For 13 crystals that contain lithium, formation energy, density and mean nearest-neighbour distance were calculated with PET-OMAD-S in UPET 0.3.1. The table sums up what came out. The mean atomic mass in the table is not a calculated result. It follows directly from the formula.

| crystal | structure | mean atomic mass (u) | formation energy (eV/atom) | density (g/cm³) | mean nearest-neighbour distance (Å) |
|---|---|---|---|---|---|
| LiGaSnS4 | I-4 | 46.23 | −0.735 | 3.385 | 2.3228 |
| LiHfPd2 | Heusler | 99.57 | −0.629 | 10.607 | 2.7256 |
| LiTiPd2 | Heusler | 66.91 | −0.536 | 7.907 | 2.6330 |
| LiIn2CuTe4 | I-4 | 101.32 | −0.394 | 5.447 | 2.6427 |
| Na3LiCl4 | P-43m | 27.21 | −1.759 | 1.685 | 2.4949 |
| NaLi3Cl4 | Pm-3m | 23.20 | −1.831 | 2.147 | 2.6182 |
| Li2S | antifluorite | 15.31 | −1.365 | 1.690 | 2.4474 |
| LiAg3Se2 | C2/m | 81.42 | −0.312 | 6.769 | 2.6158 |
| LiAg | R-3m | 57.41 | −0.144 | 6.065 | 2.7679 |
| RbLiH2 | P4/mmm | 23.61 | −0.028 | 2.073 | 2.6641 |
| LiIn2Ge | F-43m | 77.30 | −0.028 | 6.000 | 3.0291 |
| Li2Sn5 | P4/mbm | 86.78 | −0.238 | 6.301 | 3.0123 |
| LiPd2Bi | Heusler | 107.19 | −0.441 | 10.613 | 2.7929 |

In most cases a higher mean atomic mass goes along with a higher density. LiIn2CuTe4 and LiTiPd2 are a case where it does not hold. LiIn2CuTe4 has 101.32 u for mean atomic mass and LiTiPd2 has 66.91 u, yet the density of LiIn2CuTe4 is lower, at 5.447 g/cm³ against 7.907 g/cm³. LiIn2CuTe4 has the heavier atoms, yet it is the less dense of the two. The reason is that its atoms take up more room, 30.889 Å³ per atom against 14.051 Å³ for LiTiPd2. The 3 crystals that contain palladium have a mean density of 9.709 g/cm³, against 4.156 g/cm³ for the rest. Although LiHfPd2 and LiIn2CuTe4 nearly match in mean atomic mass, at 99.57 u and 101.32 u, they are well apart in density, at 10.607 g/cm³ and 5.447 g/cm³.